The table below lists the minimum direct gap and effective electron mass of 10 crystals that contain nitrogen, which I calculated with PW91 in SIESTA. Before these calculations, all structures had been relaxed with PBEsol.

<table>
<tr><th>crystal</th><th>minimum direct gap (eV)</th><th>electron mass (mₑ)</th></tr>
<tr><td>Al5GaN6 (P3m1)</td><td>3.62</td><td>0.3</td></tr>
<tr><td>AlGaB2N4 (Amm2)</td><td>3.28</td><td>0.5</td></tr>
<tr><td>GaInB2N4 (I-4)</td><td>2.99</td><td>0.4</td></tr>
<tr><td>ScGaN2 (R-3m)</td><td>2.90</td><td>0.5</td></tr>
<tr><td>AlB2PN2 (Cm)</td><td>1.61</td><td>0.7</td></tr>
<tr><td>Sc2AlGaN4 (R3m)</td><td>1.46</td><td>0.4</td></tr>
<tr><td>AlB2PN2 (P3m1)</td><td>1.42</td><td>0.5</td></tr>
<tr><td>Y3Al3In2N8 (Cm)</td><td>1.35</td><td>0.5</td></tr>
<tr><td>GaB2PN2 (Cm)</td><td>1.26</td><td>0.7</td></tr>
<tr><td>InB2PN2 (Cm)</td><td>0.99</td><td>0.9</td></tr>
</table>

The minimum direct gap ranges from 0.99 eV for InB2PN2 to 3.62 eV for Al5GaN6. Sorting the table by minimum direct gap puts most crystals in roughly the reverse order by effective electron mass, so a larger minimum direct gap usually means a smaller effective electron mass.

Not every crystal fits. Compared with Sc2AlGaN4, AlGaB2N4 has a larger minimum direct gap (3.28 eV versus 1.46 eV) but a larger effective electron mass (0.5 mₑ versus 0.4 mₑ). The series AlB2PN2 (Cm) 1.61 eV, GaB2PN2 1.26 eV, InB2PN2 0.99 eV changes one element down a group of the periodic table, and each step lowers the minimum direct gap. I split the table into the 4 crystals that contain phosphorus and the remainder. The mean minimum direct gap is 1.32 eV in the first group and 2.60 eV in the second.